## Point defects in crystals that contain indium: maximum shift of a host atom, outward shift of the neighbours and defect formation energy

Here we look at 7 point defects in crystals that contain indium. The table shows their maximum shift of a host atom, outward shift of the neighbours and defect formation energy. We calculated these values with PET-MAD-S 1.6+D3(BJ), using UPET.

| crystal | crystal structure | defect | max. shift of a host atom (Å) | mean outward shift of neighbours (Å) | defect formation energy (eV) |
|---|---|---|---|---|---|
| Al3In2As3P2 | R3m | In-on-As antisite (site 1 of 3), cell of 30 atoms | 0.36 | 0.12 | 2.9 |
| Y9Sc2InN12 | C2/m | Sc-on-Y antisite (site 2 of 4), cell of 24 atoms | 0.11 | -0.07 | -0.1 |
| InSe | R3m | In-on-Se antisite (site 2 of 2), cell of 28 atoms | 0.25 | -0.23 | 1.7 |
| Ga2In2Se3S | P3m1 | Se vacancy (site 3 of 3), cell of 31 atoms | 0.10 | -0.10 | 3.5 |
| AlInCu2Se4 | I-4 | Cu vacancy (site 2 of 2), cell of 31 atoms | 0.10 | -0.10 | 0.2 |
| GaInN2 | P3m1 | In-on-Ga antisite (site 1 of 4), cell of 48 atoms | 0.17 | 0.16 | 0.8 |
| LiInTe2 | P3m1 | Te vacancy (next to 1 In and 3 Li), cell of 35 atoms | 0.63 | -0.14 | 1.2 |

Does the outward shift of the neighbours depend on the defect formation energy here? The table gives no clear sign of it. The defect formation energy is highest for the Se vacancy in Ga2In2Se3S. Its value is 3.5 eV. The defect formation energy is lowest for the Sc-on-Y antisite in Y9Sc2InN12. Its value is -0.1 eV. The defects are neutral. Their energies refer to exchanging atoms with the pure elements.